**Ionisation energy, electron affinity and surface energy in a set of films with (11-20) faces**

Listed here are 9 films with (11-20) faces with their ionisation energy, electron affinity and surface energy, calculated at the optB88-vdW level using CP2K 2026.2.

```
crystal	crystal structure	film	ionisation energy (eV)	electron affinity (eV)	surface energy (J/m²)
Si2GeC(11-20)	P6_3mc	8.6 Å	4.46	4.32	0.380
SnPbSe2(11-20)	R-3m	8.7 Å	4.74	3.80	0.375
Hf2CN4(11-20)	P-3m1	3.5 Å	5.16	3.51	1.431
InAlSb2(11-20)	P3m1	4.5 Å	5.26	3.79	0.437
ZnSiN2(11-20)	P3m1	6.1 Å	5.61	4.36	1.231
CdTe(11-20)	wurtzite	6.9 Å	5.62	3.86	0.307
AlGaAsN(11-20)	P3m1	3.6 Å	5.64	3.51	0.269
ZnCdTeSe(11-20)	R3m	4.3 Å	5.70	3.63	0.340
Li2ClF(11-20)	P3m1	14.2 Å	7.51	2.17	0.105
```

- Li2ClF(11-20) has the highest ionisation energy in the table, at 7.51 eV, while Si2GeC(11-20) has the lowest, at 4.46 eV.
- Where one crystal has a higher surface energy than another, its ionisation energy is in most cases lower.
- Compared with SnPbSe2(11-20), ZnSiN2(11-20) has a higher surface energy, 1.231 J/m² against 0.375 J/m². Its ionisation energy, however, is higher: 5.61 eV for ZnSiN2(11-20) and 4.74 eV for SnPbSe2(11-20).
- Another case I found runs against the trend as well. For Hf2CN4(11-20) the surface energy is 1.431 J/m² and for Si2GeC(11-20) it is 0.380 J/m², so Hf2CN4(11-20) has the higher surface energy. Even so, the ionisation energy of Hf2CN4(11-20), 5.16 eV, is higher than that of Si2GeC(11-20), 4.46 eV.